**Point defects in crystals that contain aluminium: change in volume per atom and density of states near the Fermi level**

The change in volume per atom and density of states near the Fermi level below were calculated for 18 point defects in crystals that contain aluminium with PBEsol, using the unnamed plane-wave code.

```
crystal,crystal structure,defect,change in volume (%),DOS within 0.4 eV of the Fermi level (states/eV per atom)
TiAl,P4/mmm,25% Zr,5.1,0.850
Nb4Al3,P6/mmm,"Mo-doped, cell of 28 atoms",-0.7,0.823
ThAl2,cubic Laves,"Ge-doped, cell of 24 atoms",-0.3,0.812
Ti3Al5Co4,Pm,"Hf-doped, cell of 24 atoms",1.7,0.758
ThAlRh,P-62m,16.7% Zn,-0.4,0.685
Mn3AlIr4,Im-3m,"Si-doped, cell of 32 atoms",-0.2,0.570
Al2NiRu,Heusler,"Si-doped, cell of 32 atoms",-0.4,0.398
Al,I4/mmm,3.12% Ir,-1.9,0.396
Al2Cu,I4/mcm,6.25% V,0.7,0.390
Nb2Al3Cu,P6_3/mmc,25% Pd,0.9,0.385
Al3Cu2Ru,Pmma,"Ga-doped, cell of 24 atoms",0.1,0.315
AlCo2Si2,P-3m1,"As-doped, cell of 45 atoms",0.6,0.315
Al4Ag3,I4/mmm,"Au-doped, cell of 35 atoms",0.0,0.305
AlCu3,P2_1/m,25% Zn,-0.7,0.276
Al3Ir,P6_3/mmc,16.7% Ga,0.2,0.249
Al5NiCu2Ag2,Cm,"Sn-doped, cell of 30 atoms",2.0,0.249
Ta4AlC3,P6_3/mmc,12.5% Ti,-1.3,0.249
Al5Mo,R-3c,"Ta-doped, cell of 48 atoms",0.6,0.240
```

The highest density of states near the Fermi level belongs to TiAl with 25% Zr (0.850 states/eV per atom), the lowest to Ta-doped Al5Mo (0.240 states/eV per atom). The density of states near the Fermi level does not follow the change in volume per atom in any clear way.